For each of the 15 point defects in crystals that contain sulfur below, the defect formation energy and maximum gap near the Fermi level were calculated with PBEsol, using VASP 6.6.1.

| crystal | crystal structure | defect | defect formation energy (eV) | max. gap near the Fermi level (eV) |
|---|---|---|---|---|
| ZnHgS2 | P3m1 | S interstitial, cell of 37 atoms | 1.3 | 0.5 |
| Ca6SeSO4 | P-3m1 | O vacancy (site 2 of 2), cell of 35 atoms | 6.4 | 0.5 |
| Be3CdSe3S | R3m | Se-on-S antisite, cell of 32 atoms | 0.4 | 2.5 |
| Mo3Se2S4 | – | S vacancy (site 2 of 4), sheet, cell of 26 atoms | 2.9 | 1.0 |
| MgZn3HgS5 | R3m | Hg-on-Zn antisite (site 1 of 3), cell of 30 atoms | 1.3 | 0.9 |
| Mg2SeS | C2/m | Se vacancy, −2.4% biaxial strain in the (11-20) plane, cell of 71 atoms | 3.6 | 1.0 |
| Cd6Se5S | P3m1 | Cd vacancy (site 6 of 6), cell of 35 atoms | 3.4 | 0.5 |
| Cd5HgS6 | P3m1 | S vacancy (site 2 of 6), cell of 35 atoms | 2.6 | 0.8 |
| Na3AuS2 | R-3c | H interstitial, cell of 25 atoms | 1.5 | 1.0 |
| MoSeS | – | S vacancy, sheet, cell of 35 atoms | 3.1 | 1.0 |
| SrS2 | I4/mcm | S vacancy, cell of 23 atoms | 1.1 | 1.4 |
| Ge3TeSeS | P3m1 | Te vacancy, cell of 23 atoms | 1.9 | 0.3 |
| Mg4TeSe2S | Cm | S-on-Te antisite, cell of 32 atoms | -1.2 | 2.1 |
| Zn2Cd2SeS3 | P3m1 | S-on-Se antisite, cell of 32 atoms | -0.3 | 0.9 |
| MgS | wurtzite | Mg interstitial, +1.6% biaxial strain in the (0001) plane, cell of 37 atoms | 6.1 | 2.6 |

Within this set, the maximum gap near the Fermi level and the defect formation energy vary largely independently of each other. The Mg interstitial in MgS has the largest maximum gap near the Fermi level in the table, at 2.6 eV, while the Te vacancy in Ge3TeSeS has the smallest, at 0.3 eV. All defects are taken as neutral. Their energies refer to exchange of atoms with the pure elements.